Results for films with (11-20) faces: band gap and electron affinity

Every value in the table below is a calculated one: CP2K was used with PBE+D4 to obtain the band gap and electron affinity of 11 films with (11-20) faces.

```
crystal           crystal structure    film  band gap (eV)  electron affinity (eV)
MgO(11-20)                 P6_3/mmc   5.2 Å          2.859                   2.280
Cd2HgSeS2(11-20)               P3m1   4.2 Å          1.801                   3.916
AlGaInAs3(11-20)               P3m1   8.2 Å          1.124                   3.933
GaInSbN(11-20)                 P3m1   3.9 Å          1.355                   3.555
KBrO3(11-20)                    R3m  14.8 Å          3.593                   2.805
CaCdF4(11-20)                  R-3m   3.8 Å          4.165                   3.329
B2SbAs(11-20)                   R3m   7.0 Å          0.401                   4.470
CdSe(11-20)                wurtzite  10.8 Å          1.440                   4.375
ZnCdTe2(11-20)                 P3m1   6.8 Å          2.040                   3.366
BP(11-20)                  wurtzite   8.0 Å          1.149                   4.612
Li4SeS(11-20)                  R-3m   4.2 Å          3.212                   2.003
```

Of all the crystals in the table, CaCdF4(11-20) has the largest band gap, at 4.165 eV, and B2SbAs(11-20) the smallest band gap, at 0.401 eV. A larger electron affinity and a smaller band gap tend to go together in these crystals, even if not every crystal fits the pattern.

CaCdF4(11-20) and MgO(11-20) are an example that does not fit. Although the electron affinity of CaCdF4(11-20) is larger (3.329 eV, versus 2.280 eV for MgO(11-20)), its band gap is larger (4.165 eV, versus 2.859 eV). In electron affinity, CaCdF4(11-20) and ZnCdTe2(11-20) hardly differ (3.329 eV and 3.366 eV). In band gap, on the other hand, they are clearly different (4.165 eV and 2.040 eV).